Values of outward shift of the neighbours and density of states near the Fermi level were calculated for 16 point defects in crystals that contain copper using r2SCAN in VASP and are tabulated here.

| crystal | crystal structure | defect | mean outward shift of neighbours (Å) | DOS within 0.4 eV of the Fermi level (states/eV per atom) |
|---|---|---|---|---|
| KCu4Se3 | P4/mmm | Cu vacancy, cell of 31 atoms | -0.1 | 0.54 |
| Al4CuRu | P4/mmm | Al vacancy, cell of 23 atoms | -0.1 | 0.34 |
| CuAu7 | Fm-3m | Au vacancy (next to 12 Au), cell of 31 atoms | -0.1 | 0.27 |
| AlCu | C2/m | Cu vacancy (site 1 of 3), cell of 29 atoms | -0.1 | 0.20 |
| NbAlCuRu | Pmmm | Cu vacancy, cell of 31 atoms | -0.1 | 0.51 |
| Cu7Ir | P4/mmm | Ir vacancy, cell of 31 atoms | 0.0 | 0.47 |
| CuPt2W | P4/mmm | Cu-on-Pt antisite, cell of 32 atoms | 0.0 | 0.45 |
| Al7Cu | C2/m | Al vacancy (site 3 of 4), cell of 23 atoms | 0.0 | 0.39 |
| AlCoCu | P3m1 | Co-on-Al antisite, cell of 27 atoms | 0.0 | 0.54 |
| Ca2Cu6P5 | I4/mmm | P vacancy (site 3 of 3), cell of 25 atoms | 0.0 | 0.21 |
| Cu2Pt | I4/mmm | Pt-on-Cu antisite, cell of 27 atoms | 0.0 | 0.44 |
| Cu5Pt | Cmmm | Pt-on-Cu antisite (site 3 of 3), cell of 36 atoms | 0.0 | 0.33 |
| Ti2AlCu | Pmmm | Ti-on-Cu antisite, cell of 32 atoms | 0.1 | 0.90 |
| GaCuS2 | R-3m | Cu vacancy, cell of 27 atoms | 0.1 | 0.39 |
| Mg3CuO4 | Pm-3m | Cu vacancy, cell of 31 atoms | 0.2 | 0.16 |
| Ba2CuHgO4 | P4/mmm | Hg vacancy, cell of 31 atoms | 0.6 | 0.24 |

The density of states near the Fermi level ranges from 0.16 states/eV per atom for the Cu vacancy in Mg3CuO4 to 0.90 states/eV per atom for the Ti-on-Cu antisite in Ti2AlCu. Knowing the density of states near the Fermi level of a crystal here says little about its outward shift of the neighbours.